## Shear modulus and bulk modulus for a set of crystals of the Cu3Au type that contain tin

Listed below are 13 crystals of the Cu3Au type that contain tin together with their shear modulus and bulk modulus, as calculated in VASP at the PBEsol level.

| crystal | shear modulus (GPa) | bulk modulus (GPa) |
|---|---|---|
| Au3Sn | 5.7 | 127.98 |
| Zn3Sn | 8.2 | 68.23 |
| SnPb3 | 12.7 | 49.51 |
| NaSn3 | 12.9 | 44.24 |
| YSn3 | 21.2 | 65.31 |
| Ag3Sn | 26.5 | 101.18 |
| La3Sn | 27.2 | 48.45 |
| Ti3Sn | 36.4 | 123.72 |
| CeSn3 | 39.2 | 71.85 |
| Cu3Sn | 45.7 | 130.18 |
| Pd3Sn | 67.7 | 179.58 |
| Fe3Sn | 69.5 | 171.97 |
| Ni3Sn | 88.5 | 188.89 |

There is a tendency, rather than a strict rule, for a higher bulk modulus to accompany a higher shear modulus. The trend does not hold for Au3Sn and La3Sn. Although the bulk modulus of Au3Sn is higher (127.98 GPa against 48.45 GPa), its shear modulus of 5.7 GPa is lower than the 27.2 GPa of La3Sn. Although Au3Sn and Cu3Sn are almost matched in bulk modulus (127.98 GPa versus 130.18 GPa), they are well apart in shear modulus (5.7 GPa versus 45.7 GPa).